### Minimum direct gaps across crystals that contain silicon

The numbers below are calculated, not measured. They give minimum direct gaps for 13 crystals that contain silicon, from r2SCAN+D3(BJ) runs in VASP. I didn't relax the structures with the method used here. They had been relaxed with PBE beforehand. The mean atomic mass only depends on the formula. It isn't one of the calculated values.

| crystal | structure | minimum direct gap (eV) | mean atomic mass (u) |
|---|---|---|---|
| SiGeSn2O8 | P2/m | 1.849 | 38.8 |
| Si3Sn2C5 | Cm | 1.975 | 38.2 |
| SnSiO4 | I-4 | 4.005 | 35.1 |
| SiGe2SnO8 | P2/m | 2.075 | 35.0 |
| ZnSiN2 | R3m | 0.958 | 30.4 |
| Si2GeN4 | P2_1/m | 4.195 | 26.4 |
| Si3GeO8 | P2/m | 4.165 | 23.7 |
| Ca2SiCO6 | R32 | 4.560 | 21.6 |
| Si3N4 | P6_3/m | 5.108 | 20.0 |
| SiO2 | C2/c | 6.161 | 20.0 |
| SiO2 | P4_12_12 | 6.132 | 20.0 |
| SiO2 | I4/mmm | 6.003 | 20.0 |
| SiO2 | I-4 | 6.286 | 20.0 |

SiO2 (I-4) has the largest minimum direct gap, at 6.286 eV. ZnSiN2 has the smallest, at 0.958 eV. There is a rough inverse trend. A higher mean atomic mass mostly comes with a smaller minimum direct gap. ZnSiN2 and Si3Sn2C5 are a counterexample. With 38.2 u against 30.4 u, Si3Sn2C5 has the higher mean atomic mass. But its minimum direct gap is larger: 1.975 eV, against 0.958 eV for ZnSiN2.